For 10 niobium-doped crystals, the following table gives the distance to the site's neighbours and density of states near the Fermi level as calculated with PBE in VASP 6.6.1.

\begin{tabular}{lrrrr}
\hline
crystal & crystal structure & defect & mean distance to neighbours (Å) & DOS within 0.4 eV of the Fermi level (states/eV per atom) \\
\hline
ZrTaC2 & P4/mmm & Nb-doped, cell of 32 atoms & 2.3105 & 0.27 \\
Ti6Al16Ir7 & Fm-3m & Nb-doped, cell of 29 atoms & 3.0731 & 0.39 \\
TiAl6W & P4/mmm & Nb-doped, cell of 32 atoms & 2.8125 & 0.34 \\
WMoN2 & Pmm2 & Nb-doped, cell of 32 atoms & 2.2073 & 0.53 \\
TaW2 & P-3m1 & Nb-doped, cell of 27 atoms & 2.7923 & 0.47 \\
Hf2Ti2C3N & R-3m & Nb-doped, cell of 32 atoms & 2.2356 & 0.19 \\
ZrHf2TiN4 & P2/m & Nb-doped, cell of 32 atoms & 2.2953 & 0.38 \\
Hf2TiC3 & P-3m1 & Nb-doped, cell of 24 atoms & 2.2440 & 0.18 \\
VMo3N4 & P-3m1 & Nb-doped, cell of 32 atoms & 2.1803 & 0.43 \\
ZrTi2N3 & I4/mmm & Nb-doped, cell of 30 atoms & 2.2378 & 0.41 \\
\hline
\end{tabular}

The distance to the site's neighbours ranges from 2.1803 Å for Nb-doped VMo3N4 up to 3.0731 Å for Nb-doped Ti6Al16Ir7. In this table, the density of states near the Fermi level and the distance to the site's neighbours show no clear relation to each other.